Surface energy and mean nearest-neighbour distance for a set of films that contain barium

The table below lists the surface energy and mean nearest-neighbour distance of 6 films that contain barium. All values were calculated with PET-MAD-S 1.6 in UPET.

```
crystal	crystal structure	film	surface energy (J/m²)	mean nearest-neighbour distance (Å)
Ba4BiSb(100)	I4mm	8.0 Å	0.459	3.540
Ba2LaNbO6(010)	C2/m	6.1 Å	1.021	2.128
BaIF(100)	P4/nmm	9.2 Å	0.387	2.885
BaAgSeF(100)	P4/nmm	6.5 Å	0.684	2.593
BaMg2(10-10)	P6_3/mmc	11.3 Å	0.475	3.334
Ba2AuPtAs2(11-20)	P-6m2	6.6 Å	0.692	2.745
```

Of all the crystals listed, Ba4BiSb(100) has the largest mean nearest-neighbour distance, at 3.540 Å. The smallest value belongs to Ba2LaNbO6(010), at 2.128 Å. The surface energy and the mean nearest-neighbour distance tend to move in opposite directions here: a higher surface energy usually comes with a smaller mean nearest-neighbour distance. Compare Ba4BiSb(100) with BaIF(100). Although Ba4BiSb(100) has the higher surface energy (0.459 J/m² versus 0.387 J/m²), its mean nearest-neighbour distance of 3.540 Å is larger than the 2.885 Å of BaIF(100).